# Computed maximum zone-centre phonon frequency without LO shift, formation energy and minimum optical phonon frequency for a set of crystals of space group I4mm

For 21 crystals of space group I4mm, the maximum zone-centre phonon frequency without LO shift, formation energy and minimum optical phonon frequency were computed with MACE-MPA-0. The program used was MACE 0.3.16. The table summarises the results. The column of mean atomic masses requires no calculation of this kind, since it is determined by the formula alone.

| crystal | max. phonon at Γ, no LO shift (cm⁻¹) | mean atomic mass (u) | formation energy (eV/atom) | min. optical phonon at Γ (cm⁻¹) |
|---|---|---|---|---|
| Sr3HfRuO7 | 648.53 | 54.5 | -2.746 | 51.85 |
| SrPI | 401.53 | 81.8 | -0.793 | 45.37 |
| YZnPt | 199.50 | 116.5 | -0.785 | 82.16 |
| Zr2VCN2 | 616.26 | 45.6 | -1.172 | 68.31 |
| Zr2HfCN2 | 511.98 | 66.8 | -1.547 | 120.87 |
| CoPtRuSi6 | 340.69 | 58.2 | -0.409 | 77.59 |
| TiAlIr | 323.24 | 89.0 | -0.755 | 121.11 |
| HfTa2Nb2N5 | 575.86 | 79.6 | -1.157 | 60.98 |
| CoNiRuSi6 | 359.81 | 43.0 | -0.403 | 115.83 |
| LaMgAlO4 | 809.10 | 36.3 | -2.574 | -263.41 |
| InCu2AgAu2 | 172.15 | 124.0 | -0.019 | 43.52 |
| SrGdCuO4 | 620.67 | 53.2 | -2.337 | 31.04 |
| Ge5Te2SeS2 | 256.62 | 76.1 | -0.141 | -110.30 |
| LaMgScO4 | 753.45 | 38.9 | -3.106 | -215.60 |
| Sr3TiSnO7 | 721.18 | 45.1 | -2.836 | -133.62 |
| CoPdRuSi6 | 352.56 | 48.3 | -0.335 | 86.45 |
| ZrAlMoN3 | 537.54 | 42.7 | -0.957 | -29.50 |
| Ni4SiGe3 | 336.10 | 60.1 | -0.237 | 64.04 |
| SrZnOsO4 | 820.25 | 58.2 | -1.501 | -206.15 |
| SrLuGaO4 | 707.69 | 56.6 | -2.791 | -112.04 |
| Ba4BiPO | 268.87 | 115.0 | -1.459 | 31.81 |

Among these crystals, the maximum zone-centre phonon frequency without LO shift is highest for SrZnOsO4 and lowest for InCu2AgAu2, with values of 820.25 cm⁻¹ and 172.15 cm⁻¹ respectively. In most cases, a crystal whose maximum zone-centre phonon frequency without LO shift is higher has a formation energy that is lower. Not every crystal fits this picture. For CoNiRuSi6 the maximum zone-centre phonon frequency without LO shift is 359.81 cm⁻¹, which is higher than the 268.87 cm⁻¹ of Ba4BiPO, but for Ba4BiPO the formation energy is -1.459 eV/atom, and that of CoNiRuSi6, -0.403 eV/atom, is higher. In the series CoNiRuSi6 359.81 cm⁻¹, CoPdRuSi6 352.56 cm⁻¹, CoPtRuSi6 340.69 cm⁻¹, a single element is replaced by the next one down its group, and each replacement lowers the maximum zone-centre phonon frequency without LO shift. The table lists phonon frequencies, and by convention an imaginary frequency is written as a negative number. When one appears, we conclude that the structure, in this form, is not stable.